### Calculated work function, mean nearest-neighbour distance and density of states near the Fermi level for films with (001) faces

For 7 films with (001) faces, the work function, mean nearest-neighbour distance and density of states near the Fermi level were computed at the PBE level with VASP. The values are given in the table.

| crystal | crystal structure | film | work function (eV) | mean nearest-neighbour distance (Å) | DOS within 0.2 eV of the Fermi level (states/eV per atom) |
|---|---|---|---|---|---|
| LaC2(001) | – | 13 Å, C at the surface | 3.9 | 1.718 | 0.348 |
| Ti2N(001) | rutile | 7.6 Å | 3.2 | 2.008 | 0.974 |
| ZrC(001) | rock salt | 7.1 Å | 3.8 | 2.297 | 0.188 |
| Fe(001) | bcc | 4.2 Å | 3.8 | 2.446 | 1.241 |
| Zn2Cu3(001) | Immm | 20.0 Å | 4.4 | 2.577 | 0.284 |
| WSi2(001) | I4/mmm | 15.7 Å | 4.5 | 2.584 | 0.377 |
| InAs(001) | – | 14 Å, As at the surface | 4.6 | 2.836 | 0.643 |

The extremes of the mean nearest-neighbour distance were 2.836 Å for InAs(001) and 1.718 Å for LaC2(001). Crystals with a larger work function mostly showed a larger mean nearest-neighbour distance as well. The comparison of LaC2(001) with ZrC(001) ran counter to this: a work function of 3.9 eV against 3.8 eV came with a mean nearest-neighbour distance of 1.718 Å against 2.297 Å, so the mean nearest-neighbour distance of LaC2(001) was smaller.